Below are calculated density and mean nearest-neighbour distance for 11 crystals that contain mercury. The method throughout is optB88-vdW, and the code is SIESTA. We list the mean atomic mass for reference only, since it comes from the formula and not from the calculations.

```
crystal	density (g/cm³)	mean nearest-neighbour distance (Å)	mean atomic mass (u)
Mg3HgGe2Se8 (C2)	4.566	2.506	75.04
In2Ag2HgS5 (P3m1)	4.916	2.517	80.63
Hg2GeSe4 (I-4)	6.663	2.539	112.81
Hg6Se5S (R3)	7.529	2.651	135.87
Cs2InHgBr6 (P4/mmm)	5.014	3.008	106.07
HgS (wurtzite)	7.151	2.595	116.33
ZnHg6Te6Se (R3m)	7.217	2.812	150.96
Cd3HgSeS3 (P3m1)	5.445	2.590	89.12
La2Hg3Pt3 (Amm2)	13.633	2.938	183.10
HgSe (wurtzite)	7.846	2.672	139.78
Mg3HgTe4 (P-43m)	4.654	2.824	97.99
```

The highest density belongs to La2Hg3Pt3, with 13.633 g/cm³, and the lowest density to Mg3HgGe2Se8, with 4.566 g/cm³. Where the density is higher, the mean atomic mass is usually higher too. Take In2Ag2HgS5 (density 4.916 g/cm³, mean atomic mass 80.63 u) and Mg3HgTe4 (density 4.654 g/cm³, mean atomic mass 97.99 u). The first has the higher density, but its mean atomic mass is lower, which goes against the trend. It may look odd that Mg3HgTe4 is less dense than In2Ag2HgS5 while its atoms are heavier. The explanation is the volume per atom: 34.958 Å³ for Mg3HgTe4 against 27.235 Å³ for In2Ag2HgS5. Since density is mean atomic mass over volume per atom, the extra room more than makes up for the heavier atoms.